The following 8 films that contain cadmium were calculated with PBE. The program was VASP 6.6.1. The table shows their ionisation energy, mean nearest-neighbour distance and band gap.

| crystal | crystal structure | film | ionisation energy (eV) | mean nearest-neighbour distance (Å) | band gap (eV) |
|---|---|---|---|---|---|
| Zn2CdO3(010) | Imm2 | 10.2 Å | 6.108 | 1.99 | 0.8 |
| ZnCdO2(11-20) | P3m1 | 5.2 Å | 5.805 | 1.99 | 1.1 |
| Cd2HgTe3(100) | I-4m2 | 7.1 Å | 5.168 | 2.82 | 1.1 |
| Cd3Te2Se(11-20) | P3m1 | 9.2 Å | 5.436 | 2.73 | 1.3 |
| Cd4HgS5(100) | I-4m2 | 6.3 Å | 5.782 | 2.51 | 1.4 |
| CdHgTeSe(11-20) | R3m | 4.6 Å | 5.394 | 2.67 | 1.6 |
| Cd3TeSeS(010) | Imm2 | 4.4 Å | 5.409 | 2.59 | 1.6 |
| ZnCd2SeS2(11-20) | P3m1 | 6.2 Å | 5.834 | 2.44 | 1.8 |

An inverse trend is visible. Crystals with a larger mean nearest-neighbour distance mostly show a lower ionisation energy. Cd3Te2Se(11-20) is an exception. Its mean nearest-neighbour distance is larger than that of CdHgTeSe(11-20) (2.73 Å against 2.67 Å). Yet its ionisation energy, 5.436 eV, is higher than that of CdHgTeSe(11-20), 5.394 eV.